The table lists electron affinity, ionisation energy and band gap for 13 films with (100) faces, calculated with PBE in CP2K. These calculations use structures relaxed with PBEsol.

```
crystal          crystal structure    film  electron affinity (eV)  ionisation energy (eV)  band gap (eV)
BaLiTeF(100)                P4/nmm   8.9 Å                    1.88                   3.845           1.97
In3As2N(100)                  Imm2   6.0 Å                    4.29                   4.960           0.67
KLaTi2O6(100)                I-42m   5.5 Å                    1.89                   4.978           3.09
RuWO4(100)                 P-42_1m   4.8 Å                    4.92                   5.097           0.17
GaIn2As3(100)                 Imm2   4.2 Å                    3.58                   5.117           1.54
AlBN2(100)                  Pmn2_1   7.1 Å                    2.33                   5.315           2.98
Al2In3P5(100)                I-4m2   8.1 Å                    4.13                   5.356           1.23
TaBiTe4(100)                Pmn2_1   3.9 Å                    3.62                   5.440           1.82
In5P3N2(100)                  Imm2   3.9 Å                    3.89                   5.460           1.57
MgZn3Hg2O6(100)                 C2  15.2 Å                    5.34                   5.819           0.48
SrBrF(100)                  P4/nmm   8.4 Å                    1.69                   6.107           4.42
ZnCl2(100)                  Pna2_1  12.8 Å                    3.88                   7.094           3.21
HfTiO4(100)                 Pmn2_1   3.9 Å                    3.40                   7.637           4.24
```

Where the electron affinity is larger, the band gap is usually smaller. Compared with BaLiTeF(100), ZnCl2(100) has a larger electron affinity (3.88 eV, 1.88 eV) and still a larger band gap (3.21 eV, 1.97 eV). Averaged over the 4 crystals that contain indium, the band gap is 1.25 eV. For the rest it is 2.49 eV. SrBrF(100) shows the largest band gap here (4.42 eV), while RuWO4(100) shows the smallest (0.17 eV).